**Point defects in crystals that contain cadmium and their distance to the site's neighbours and change in volume per atom**

The table lists the distance to the site's neighbours and change in volume per atom of 18 point defects in crystals that contain cadmium. All values were calculated with PET-OMAD-S in UPET.

| crystal | crystal structure | defect | mean distance to neighbours (Å) | change in volume (%) |
|---|---|---|---|---|
| LiLaCdP2 | Pmmm | 25% Ga | 2.7102 | -1.07 |
| Cd3HgTe3Se | R3m | P-doped, cell of 32 atoms | 2.4823 | -0.96 |
| CdPbS2 | Pmn2_1 | 12.5% Bi | 2.8420 | -0.74 |
| ZnCdHg2Te4 | I-4 | Ga-doped, cell of 32 atoms | 2.6652 | -0.71 |
| CdTe | zinc blende | Ag-doped, cell of 32 atoms | 2.7471 | -0.65 |
| CdCu2SnTe2S2 | Fmm2 | 20% Ga | 2.5059 | -0.60 |
| CdAs2 | I4_122 | Si-doped, cell of 24 atoms | 2.4694 | -0.53 |
| MgCd | Pmma | Al-doped, cell of 32 atoms | 3.0604 | -0.38 |
| In4CdSb4S | R3m | Te-doped, cell of 30 atoms | 2.8881 | 0.12 |
| Cd4Se3S | Pm-3m | 6.25% In | 2.7624 | 0.28 |
| In3Cd5 | P3m1 | 20% Mg | 3.1075 | 0.30 |
| ZnCdSn2O6 | R3 | In-doped, cell of 40 atoms | 2.1801 | 0.40 |
| Zn2CdS3 | P3m1 | In-doped, cell of 36 atoms | 2.4738 | 0.53 |
| Zn2Cd3S5 | Cm | In-doped, cell of 30 atoms | 2.4884 | 0.58 |
| Cd6Se5S | Cm | Br-doped, cell of 36 atoms | 2.8665 | 1.16 |
| ZnCdSe2 | R3m | Hg-doped, cell of 28 atoms | 2.6627 | 1.67 |
| Cd3Se2S | P-3m1 | Sb-doped, cell of 24 atoms | 2.8639 | 2.91 |
| Li2ZnCdF6 | R3 | Na-doped, cell of 40 atoms | 2.1545 | 2.92 |

The largest value of the change in volume per atom is 2.92 %, for Na-doped Li2ZnCdF6. The smallest is -1.07 %, for LiLaCdP2 with 25% Ga. The change in volume per atom varies without a clear pattern as the distance to the site's neighbours changes. The mean change in volume per atom is -0.73 % for the crystals that contain tellurium. There are 4 of them. The mean for all other crystals is 0.58 %. CdPbS2 with 12.5% Bi and Br-doped Cd6Se5S are close in distance to the site's neighbours (2.8420 Å and 2.8665 Å). They are far apart in change in volume per atom (-0.74 % and 1.16 %).